**Table of volume per atom and band gap for crystals that contain tellurium**

The table lists volume per atom and band gap for 8 crystals that contain tellurium, calculated with LDA in VASP 6.6.1. Mean atomic mass is not a calculated result. It follows from the formula.

\begin{tabular}{lrrrr}
\hline
crystal & structure & volume per atom (Å³) & band gap (eV) & mean atomic mass (u) \\
\hline
Zn3Tl2TeN2 & P6/mmm & 23.993 & 0.00 & 95.1 \\
Mg3ZnTe4 & P-4m2 & 31.083 & 1.88 & 81.1 \\
Sc5SbTe5Se4 & Cm & 26.364 & 0.22 & 86.7 \\
Cd3HgTe4 & Pm-3m & 26.330 & 0.00 & 131.0 \\
Ca2TeS & P-6m2 & 32.100 & 2.00 & 60.0 \\
WTeO6 & P4/mmm & 13.466 & 0.00 & 50.9 \\
MgZnCd2Te4 & Amm2 & 31.370 & 0.96 & 103.1 \\
AsPTe3 & P2/m & 25.670 & 0.00 & 97.7 \\
\hline
\end{tabular}

Crystals with a larger band gap mostly have a larger volume per atom, with some exceptions. Compare Mg3ZnTe4 and MgZnCd2Te4. Mg3ZnTe4 has a larger band gap (1.88 eV vs 0.96 eV), but its volume per atom is smaller: 31.083 Å³ vs 31.370 Å³.